Sheets that contain chlorine: calculated electron affinity, minimum direct gap, ionisation energy and energy above the bulk

We collect here the electron affinity, minimum direct gap, ionisation energy and energy above the bulk of 7 sheets that contain chlorine. Each value was computed with rev-vdW-DF2 using VASP 6.6.1.

```
crystal	form	electron affinity (eV)	minimum direct gap (eV)	ionisation energy (eV)	energy above the bulk (J/m²)
AgBiCl2O	single layer	4.04	1.0	4.963	0.912
PbHClO	single layer	2.73	3.4	6.135	0.441
GeSnPCl	single layer	4.63	1.4	5.753	0.280
BeCl2	2 layers	1.91	6.3	7.777	0.266
ZnCl2	2 layers	3.70	4.3	7.947	0.220
AlCl3	single layer	2.53	5.5	8.052	0.206
CaCl2	2 layers	2.71	5.8	8.161	0.177
```

Across the table, the ionisation energy is highest for CaCl2 and lowest for AgBiCl2O. The two values are 8.161 eV and 4.963 eV. Crystals with a higher ionisation energy tend to have a lower energy above the bulk. The trend does not hold for PbHClO relative to GeSnPCl. The ionisation energy is higher for PbHClO (6.135 eV) than for GeSnPCl (5.753 eV). The energy above the bulk of PbHClO (0.441 J/m²) is nonetheless higher than that of GeSnPCl (0.280 J/m²).